## Results for crystals of space group Cmcm that contain bismuth: volume per atom, density and band gap

For 10 crystals of space group Cmcm that contain bismuth, the volume per atom, density and band gap were calculated with PBEsol, using GPAW 26.7.0. The results are given in the table below.

| crystal | volume per atom (Å³) | density (g/cm³) | band gap (eV) |
|---|---|---|---|
| SrBiClO2 | 19.55 | 6.18 | 3.3 |
| SrBiBrO2 | 20.66 | 6.57 | 3.1 |
| SrBiIO2 | 22.52 | 6.72 | 2.8 |
| SrCuBiS3 | 21.94 | 5.76 | 1.6 |
| BiCN2F | 12.53 | 7.10 | 1.5 |
| ScBiSeO2 | 16.59 | 7.31 | 0.9 |
| CaBi2 | 29.88 | 8.49 | 0.0 |
| LiBi2 | 26.77 | 8.79 | 0.0 |
| VBiSe4 | 28.35 | 5.62 | 0.0 |
| Sr4BiSb | 37.07 | 5.09 | 0.0 |

For SrBiClO2 3.3 eV, SrBiBrO2 3.1 eV, SrBiIO2 2.8 eV, where one element is replaced by the next one down its group, the band gap decreases at each step. Crystals with a larger band gap tend to have a smaller volume per atom. An exception is found in SrBiBrO2 and BiCN2F: although the band gap of SrBiBrO2 is larger (3.1 eV against 1.5 eV), its volume per atom is larger than that of BiCN2F (20.66 Å³ against 12.53 Å³). For the 4 crystals that contain oxygen, the band gap averages 2.5 eV. The other crystals average 0.5 eV.